Using PBEsol in VASP, we calculated the density, mean nearest-neighbour distance and formation energy of 9 crystals that contain aluminium, and the results are collected in the table below. The figure for mean atomic mass is no product of the calculations: the formula fixes it.

| crystal | density (g/cm³) | mean nearest-neighbour distance (Å) | mean atomic mass (u) | formation energy (eV/atom) |
|---|---|---|---|---|
| Al2Ni (Immm) | 4.7 | 2.527 | 37.55 | -0.40 |
| MgAl7 (R-3m) | 2.6 | 2.839 | 26.65 | 0.01 |
| Al2CuRh (P2/m) | 6.8 | 2.571 | 55.10 | -0.46 |
| Al2GaInO6 (R32) | 5.6 | 1.933 | 33.45 | -2.40 |
| Al2Sb5As5P2 (R3m) | 4.5 | 2.580 | 78.52 | 0.09 |
| AlIn3Bi2Sb2 (Cm) | 6.2 | 2.776 | 129.12 | 0.00 |
| TaMnAl10 (P312) | 4.6 | 2.695 | 42.14 | -0.16 |
| TaAl10Re (P312) | 5.8 | 2.727 | 53.08 | -0.21 |
| TiNbAl5Cu (P4/mmm) | 4.6 | 2.682 | 42.40 | -0.27 |

The mean nearest-neighbour distance and the formation energy move together for most of these crystals, a larger mean nearest-neighbour distance generally coming with a higher formation energy. The trend is not without exceptions. The mean nearest-neighbour distance of TaAl10Re is larger than that of Al2Sb5As5P2, 2.727 Å compared with 2.580 Å, but the formation energy of TaAl10Re is lower: -0.21 eV/atom against 0.09 eV/atom.